# Computed lattice parameter a, maximum zone-centre phonon frequency without LO shift and formation energy for a set of crystals of the CdI2 type that contain copper

Calculated values of lattice parameter a, maximum zone-centre phonon frequency without LO shift and formation energy are given for 6 crystals of the CdI2 type that contain copper. All calculations were carried out in UPET at the PET-OMat-S level.

| crystal | a (Å) | max. phonon at Γ, no LO shift (cm⁻¹) | formation energy (eV/atom) |
|---|---|---|---|
| CoCu2 | 2.5112 | 243.31 | 0.10 |
| Al2Cu | 2.8558 | 342.02 | -0.10 |
| LiCu2 | 2.5744 | 410.49 | -0.02 |
| Cu2Ir | 2.6544 | 239.23 | 0.06 |
| Cu2Pt | 2.7006 | 244.88 | -0.11 |
| Co2Cu | 2.5018 | 284.31 | 0.08 |

- Among the listed crystals, the lattice parameter a of Al2Cu is largest and that of Co2Cu is smallest, with 2.8558 Å and 2.5018 Å respectively.
- A tendency is seen for the lattice parameter a to be smaller where the formation energy is higher.
- One deviation is found for CoCu2 and Co2Cu. The formation energy is 0.10 eV/atom for CoCu2 and 0.08 eV/atom for Co2Cu, while the lattice parameter a is 2.5112 Å and 2.5018 Å, so the lattice parameter a of CoCu2 is larger despite its higher formation energy.